Formation energy, mean nearest-neighbour distance and density of crystals that contain tungsten

We calculate the formation energy, mean nearest-neighbour distance and density of 9 crystals that contain tungsten. We use PBE and run the calculations in Quantum ESPRESSO 7.5. The table below shows the results. The mean atomic mass is not a calculated result. It follows from the formula alone.

| crystal | structure | formation energy (eV/atom) | mean atomic mass (u) | mean nearest-neighbour distance (Å) | density (g/cm³) |
|---|---|---|---|---|---|
| CaWO4 | I4_1/a | −2.64 | 47.99 | 1.917 | 5.91 |
| Nb2IrWO8 | Cmm2 | −1.96 | 57.49 | 2.001 | 8.24 |
| HfWO4 | I-4m2 | −2.45 | 71.05 | 2.024 | 9.24 |
| TiWCN | P3 | −0.57 | 64.43 | 2.040 | 9.80 |
| TaNbWC3 | P-62c | −0.05 | 82.29 | 2.132 | 11.56 |
| TaCo2W2 | I4/mmm | 0.09 | 133.30 | 2.586 | 15.46 |
| W3Mo | P4_2/mmc | 0.09 | 161.87 | 2.607 | 16.48 |
| TiW | CsCl type | 0.09 | 115.85 | 2.752 | 12.00 |
| Ta2PtW | P4/mmm | −0.28 | 185.20 | 2.806 | 18.17 |

The table shows a trend. The mean nearest-neighbour distance is usually larger in crystals whose density is higher. An exception is TaCo2W2 against TiW. Its density is higher (15.46 g/cm³ against 12.00 g/cm³), yet its mean nearest-neighbour distance is smaller (2.586 Å against 2.752 Å). The mean nearest-neighbour distance of Ta2PtW is 2.806 Å. This is the largest value here. The smallest value belongs to CaWO4, at 1.917 Å. We cannot tell from these calculations whether all the crystals can be made. Some of them are so far only on paper.